For 13 films that contain oxygen I give here the band gap, electron affinity and ionisation energy. The values come from my own calculations with HSE03, run in the unnamed plane-wave code. The structures used here had been relaxed beforehand with PBE, not with the method of the calculations themselves.

```
crystal          crystal structure                    film  band gap (eV)  electron affinity (eV)  ionisation energy (eV)
Ba2MnO3(001)                  C2/c                  19.0 Å          1.700                   1.322                     3.0
SrZn2CdO4(110)                   –  9 Å, Sr at the surface          0.901                   1.972                     2.9
NaNbO3(10-11)                  R-3                  17.9 Å          5.086                   2.380                     7.5
ScTaO4(010)                   C2/c                  16.2 Å          4.891                   2.621                     7.5
V2Tl4O7(10-10)               P-3m1                  15.8 Å          3.361                   2.777                     6.1
CaZn2CdO4(110)                   –  9 Å, Ca at the surface          1.400                   3.128                     4.5
SrTiO3(100)                 I4/mcm                   8.3 Å          3.644                   3.293                     6.9
Sr2ZrSnO6(100)              P4/mbm                  11.6 Å          3.489                   3.338                     6.8
TiNiO3(10-11)                  R-3                   8.4 Å          3.299                   3.686                     7.0
TiWO5(100)                  Pmn2_1                   3.8 Å          4.001                   3.899                     7.9
MgZn3O4(11-20)                R-3m                   6.1 Å          1.740                   4.012                     5.8
ZnAlInO4(11-20)                R3m                   6.6 Å          2.980                   4.071                     7.1
CO2(101)                  P4_12_12                   9.9 Å          6.367                   4.244                    10.6
```

I see a general tendency for the band gap to be larger in crystals whose ionisation energy is higher. The tendency does not hold for ZnAlInO4(11-20) and Sr2ZrSnO6(100): with 7.1 eV the ionisation energy of ZnAlInO4(11-20) is higher than the 6.8 eV of Sr2ZrSnO6(100), while the band gap of ZnAlInO4(11-20), 2.980 eV, is smaller than that of Sr2ZrSnO6(100), 3.489 eV. The highest ionisation energy in the table belongs to CO2(101) (10.6 eV), the lowest to SrZn2CdO4(110) (2.9 eV). Taking only the 4 crystals that contain zinc, I get a mean ionisation energy of 5.1 eV. For the rest the mean is 7.0 eV.